For each of 9 crystals of space group P-3m1 the table gives mean nearest-neighbour distance and bulk modulus from PET-OMAD-S calculations run in UPET.

\begin{tabular}{lrr}
\hline
crystal & mean nearest-neighbour distance (Å) & bulk modulus (GPa) \\
\hline
Tl2PdSi2 & 2.604 & 56 \\
Ba3ZnCd2 & 3.536 & 23 \\
Ga2PdSi2 & 2.478 & 77 \\
Sc3Ni2Pt & 2.711 & 120 \\
Y3Mg2Al & 3.168 & 47 \\
In2PdSi2 & 2.573 & 68 \\
Na2InCl3 & 2.867 & 24 \\
Ba2SrHg3 & 3.452 & 28 \\
CdPb2Se3 & 2.935 & 54 \\
\hline
\end{tabular}

Sc3Ni2Pt has the highest bulk modulus in the table (120 GPa), and Ba3ZnCd2 has the lowest bulk modulus (23 GPa). Crystals with a higher bulk modulus tend to have a smaller mean nearest-neighbour distance. Not every pair fits. Although the bulk modulus of Sc3Ni2Pt is higher than that of In2PdSi2 (120 GPa, 68 GPa), its mean nearest-neighbour distance, 2.711 Å, is larger than the 2.573 Å of In2PdSi2.